Elastic constant C13 and minimum optical phonon frequency across a set of crystals of space group P-4m2

The entries of the following table give the elastic constant C13 and minimum optical phonon frequency of 9 crystals of space group P-4m2, as computed with LDA in SIESTA. Unlike the other columns, the mean atomic mass does not come from the calculations. It is fixed by the formula of each crystal.

| crystal | C13 (GPa) | mean atomic mass (u) | min. optical phonon at Γ (cm⁻¹) |
|---|---|---|---|
| Ni2NCl | 124.3 | 41.71 | 140.09 |
| Pd2NCl | 114.9 | 65.57 | 113.27 |
| In3AuP2Te2 | 55.0 | 107.32 | 14.52 |
| Al2BiAs | 43.2 | 84.47 | 61.19 |
| Ge3Pb | 41.1 | 106.27 | 41.91 |
| Mg2PbP2 | 37.7 | 63.55 | 74.78 |
| GeSnPb2 | 33.7 | 151.44 | 22.65 |
| LiIn3P2Te2 | 33.6 | 83.57 | 31.10 |
| Na2MgZnAs2 | 22.1 | 47.58 | 104.16 |

On the whole, the mean atomic mass runs against the minimum optical phonon frequency, with crystals of higher minimum optical phonon frequency mostly showing a lower mean atomic mass. Comparing Pd2NCl with Mg2PbP2 shows a departure from the tendency: Pd2NCl has the higher minimum optical phonon frequency (113.27 cm⁻¹ versus 74.78 cm⁻¹) but the higher mean atomic mass (65.57 u versus 63.55 u). At 140.09 cm⁻¹, the minimum optical phonon frequency of Ni2NCl is highest among these crystals, and at 14.52 cm⁻¹, that of In3AuP2Te2 is lowest. The 3 crystals that contain phosphorus have a mean minimum optical phonon frequency of 40.13 cm⁻¹, while the mean for the remaining crystals is 80.55 cm⁻¹.